**Crystals of four elements: minimum optical phonon frequency and mean nearest-neighbour distance**

The table below lists the minimum optical phonon frequency and mean nearest-neighbour distance of 11 crystals of four elements, all calculated with PET-MAD-S 1.6 in UPET.

| crystal | structure | min. optical phonon at Γ (cm⁻¹) | mean nearest-neighbour distance (Å) |
|---|---|---|---|
| InBPN | R3m | 138 | 1.81 |
| Cs2Pb2I3F3 | Pmm2 | -78 | 2.81 |
| LiInAsCl | P-6m2 | -126 | 2.53 |
| TiAlMoC | P-3m1 | 93 | 2.27 |
| Zr4Mo2BN | P-3m1 | -35 | 2.48 |
| LuVN2F2 | P-4m2 | -265 | 1.99 |
| Y2GaBAs4 | Pm | 57 | 2.38 |
| YSc4BN6 | P2/m | -648 | 2.12 |
| ZnBe3Hg2Te6 | P3m1 | 21 | 2.54 |
| K4ScTaCl12 | R-3m | -58 | 2.59 |
| LiGaPdCl6 | P-31c | -74 | 2.41 |

The highest minimum optical phonon frequency we found belongs to InBPN, at 138 cm⁻¹. The lowest belongs to YSc4BN6, at -648 cm⁻¹. For these crystals, the mean nearest-neighbour distance does not follow the minimum optical phonon frequency in any obvious way.

The phonon table uses negative numbers for imaginary frequencies. Where one of these shows up, the structure is not stable in this form. Keep in mind that these calculations cannot show whether every one of these crystals can be made. Some are only known on paper.